Listed are 16 crystals that contain nitrogen with their formation energy and density of states near the Fermi level, as calculated in Quantum ESPRESSO with PBEsol.

```
crystal,structure,formation energy (eV/atom),DOS within 0.2 eV of the Fermi level (states/eV per atom)
Sc2ZrN3,P-3m1,-2.1021,0.172
Zr2Hf3N5,R-3m,-1.9680,0.311
ZrHf4CN4,R3m,-1.7936,0.290
ZrTiVN3,I4mm,-1.6244,0.547
Ti2Nb3N5,I4/mmm,-1.5158,0.431
ZrTaNb2N4,P3m1,-1.4749,0.203
HfTiCN,R-3m,-1.4493,0.312
ZrTa4N5,P-6m2,-1.3979,0.220
Zr3InN4,Pm-3m,-1.3188,0.301
Nb5CN4,I4/m,-1.1173,0.388
Ti2Mo2CN3,R3m,-1.0220,0.507
HfVCN,P4/mmm,-1.0021,0.603
TaVCN,R-3m,-0.8647,0.404
V3InN4,Pm-3m,-0.5159,0.776
TiWN,P4/nmm,-0.4080,0.797
WMoN2,R-3m,-0.1034,0.753
```

In most pairs of crystals, the one with the higher density of states near the Fermi level also had the higher formation energy. ZrTiVN3 and Zr3InN4 did not fit the tendency. ZrTiVN3 had the higher density of states near the Fermi level, 0.547 states/eV per atom against 0.301 states/eV per atom, and still the lower formation energy, -1.6244 eV/atom against -1.3188 eV/atom. Of the crystals listed, TiWN had the highest density of states near the Fermi level, 0.797 states/eV per atom, and Sc2ZrN3 the lowest density of states near the Fermi level, 0.172 states/eV per atom.